Crystals of three elements and their calculated maximum atomic spin moments

The maximum atomic spin moments of 8 crystals of three elements, calculated at the SCAN level with VASP, are listed in the table. The mean atomic mass is not a calculated result but follows directly from the chemical formula.

\begin{tabular}{lrr}
\hline
crystal & max. spin moment of an atom (μB) & mean atomic mass (u) \\
\hline
CsTiBr3 (P6\_3/mmc) & 1.581 & 84.10 \\
KFe2As2 (I4/mmm) & 1.822 & 60.13 \\
Co2Ni9Pt (P4/mmm) & 2.002 & 70.10 \\
Co2AgRh (P3m1) & 2.024 & 82.16 \\
CaFeO2 (P4/mmm) & 3.390 & 31.98 \\
Mn2Ni9Pt (P4/mmm) & 3.643 & 69.43 \\
MnCO3 (R-3c) & 4.583 & 22.99 \\
EuSiN2 (P3m1) & 6.618 & 52.01 \\
\hline
\end{tabular}

In most cases, the maximum atomic spin moment is smaller where the mean atomic mass is higher. An exception is provided by Co2AgRh and KFe2As2: Co2AgRh has the higher mean atomic mass (82.16 u against 60.13 u), yet its maximum atomic spin moment is larger (2.024 μB against 1.822 μB). The upper end of the maximum atomic spin moment range is occupied by EuSiN2 (6.618 μB) and the lower end by CsTiBr3 (1.581 μB).